Maximum atomic spin moment and outward shift of the neighbours across a set of magnesium vacancies

Here are the maximum atomic spin moment and outward shift of the neighbours I got for 10 magnesium vacancies. All values were calculated in the unnamed plane-wave code with PBEsol.

```
crystal     crystal structure                                                                defect  max. spin moment of an atom (μB)  mean outward shift of neighbours (Å)
MgI2                        –                                   Mg vacancy, sheet, cell of 35 atoms                             0.139                                   0.1
Mg7ZnO8                  Cmmm                            Mg vacancy (site 3 of 4), cell of 63 atoms                             0.191                                   0.2
RbMgF3       cubic perovskite                                          Mg vacancy, cell of 39 atoms                             0.192                                   0.1
Mg2HfGeO6                  R3                            Mg vacancy (site 2 of 2), cell of 39 atoms                             0.201                                   0.1
MgCdSeS                  P3m1                                          Mg vacancy, cell of 35 atoms                             0.227                                  −0.1
MgTa2O6                Pmn2_1                                          Mg vacancy, cell of 35 atoms                             0.233                                   0.1
MgZnO2                   P3m1  Mg vacancy, +2% biaxial strain in the (0001) plane, cell of 35 atoms                             0.241                                   0.3
Mg6NiO8                 Fm-3m                                          Mg vacancy, cell of 29 atoms                             0.268                                   0.1
Mg6ZnCrO8              P4/mmm                            Mg vacancy (site 2 of 3), cell of 31 atoms                             2.369                                   0.1
Mg3MnZn2O6               P3m1                            Mg vacancy (site 1 of 3), cell of 35 atoms                             3.399                                   0.2
```

In this table the outward shift of the neighbours and the maximum atomic spin moment showed no clear relation. For the 4 crystals that contain zinc, the maximum atomic spin moment averaged 1.550 μB, compared with 0.210 μB for the remaining ones.